## Computed degree of spin polarisation near the Fermi level and net spin moment per atom for crystals that contain iron

This table gives calculated values, not measured ones: the degree of spin polarisation near the Fermi level and net spin moment per atom of 7 crystals that contain iron, obtained with r2SCAN+rVV10 in VASP. A relaxation with PBE precedes these calculations and supplies the crystal structures. The calculations do not produce the mean atomic mass. It comes directly from the chemical formula.

| crystal | structure | degree of spin polarisation (%) | mean atomic mass (u) | net moment per atom (μB) |
|---|---|---|---|---|
| MnFePt2 | I-4m2 | 41.0 | 125 | 0.1 |
| Ba2FeMoO6 | Fm-3m | 100.0 | 52 | 0.4 |
| Fe2NiPtB2 | Fmm2 | 47.8 | 65 | 0.9 |
| Mn2FeSnO6 | R3 | 30.3 | 38 | 1.3 |
| MnFe | CsCl type | 87.8 | 55 | 1.5 |
| FeCo2Ni | R-3m | 75.0 | 58 | 1.8 |
| MnFeO2 | I4_1/amd | 72.9 | 36 | 2.2 |

Across these crystals, knowing the degree of spin polarisation near the Fermi level tells little about the net spin moment per atom. Mn2FeSnO6 marks the lower end of the degree of spin polarisation near the Fermi level values with 30.3 %, and Ba2FeMoO6 the upper end with 100.0 %.